## Computed volume per atom, density and formation energy across crystals of space group R-3m

The table below lists the volume per atom, density and formation energy of 14 crystals of space group R-3m, calculated with PBE in VASP.

```
crystal     volume per atom (Å³)  density (g/cm³)  formation energy (eV/atom)
TiNiSi4                   14.865              4.1                      −0.343
CuScO2                    13.103              4.5                      −2.384
Al4NiRu                   16.137              4.6                      −0.377
NaBiS2                    24.432              5.0                      −0.749
CdZnS2                    18.658              5.4                      −0.477
Co2SO                     11.175              6.2                      −0.255
LiBiSe2                   24.570              6.3                      −0.727
LaGdH6                     9.899              6.3                      −0.555
TiSnN2                    12.511              6.5                      −0.430
Al2In5N7                  11.717              7.3                      −0.008
Zr4MoN5                   11.718              7.5                      −1.426
Pb2TeS                    31.009              7.7                      −0.457
Cd2Ag4AuPd                18.200             10.9                      −0.089
BaAu4Bi2                  28.084             11.3                      −0.263
```

Of all entries, Pb2TeS has the largest volume per atom at 31.009 Å³, while LaGdH6 has the smallest at 9.899 Å³. Density and volume per atom do not appear to be related in any clear way here. Dividing the mean atomic mass (in u) by the volume per atom (in Å³) and multiplying by 1.6605 yields the density in g/cm³. Similar density does not guarantee similar volume per atom: Co2SO (6.2 g/cm³, 11.175 Å³) and LiBiSe2 (6.3 g/cm³, 24.570 Å³) are a case in point. Splitting the table, the 3 crystals that contain bismuth average 25.695 Å³ in volume per atom, while the remaining ones average 15.363 Å³.

With PBE, calculated volumes are usually a little larger than measured, and densities a little too low.